### Data set: effective hole mass, band gap and formation energy of crystals of space group P2/m

Each row holds one of 18 crystals of space group P2/m, with its effective hole mass, band gap and formation energy as calculated by PBEsol in VASP 6.6.1.

```
crystal	hole mass (mₑ)	band gap (eV)	formation energy (eV/atom)
Sc3AlIn2N6	0.281	0.894	-1.13
OsAsP	0.303	0.605	-0.38
Li7AgO4	2.381	2.163	-1.43
Sc4Al2GaInN8	0.273	0.776	-1.27
YSc4InN6	0.404	0.416	-1.65
BaSrAs4O12	2.381	3.338	-1.87
YSc2InN4	0.397	0.693	-1.43
KSc2AgSe4	0.337	0.903	-1.30
K8SnPbI12	1.934	2.532	-1.37
Li2YSbTe4	0.204	0.823	-0.87
TiGe4SnO8	0.884	0.936	-1.70
HfTi3O8	2.164	1.977	-3.24
LiCu7O4	0.441	0.822	-0.59
Cu7AuO4	0.329	0.401	-0.35
KYSO	0.523	2.128	-2.26
Si2GeSnO8	1.286	2.418	-2.21
ScAg2BiS4	0.198	0.562	-0.71
ScTlSeS	0.233	0.310	-1.31
```

The data show a tendency for the effective hole mass to follow the band gap, so crystals with a larger band gap mostly show a larger effective hole mass. The tendency does not hold for Li2YSbTe4 and YSc4InN6. Although Li2YSbTe4 has a larger band gap (0.823 eV, against 0.416 eV for YSc4InN6), its effective hole mass of 0.204 mₑ is smaller than the 0.404 mₑ of YSc4InN6. Sc3AlIn2N6 and YSc2InN4 give another counterexample. Compared with YSc2InN4, Sc3AlIn2N6 shows a larger band gap (0.894 eV versus 0.693 eV) together with a smaller effective hole mass (0.281 mₑ versus 0.397 mₑ).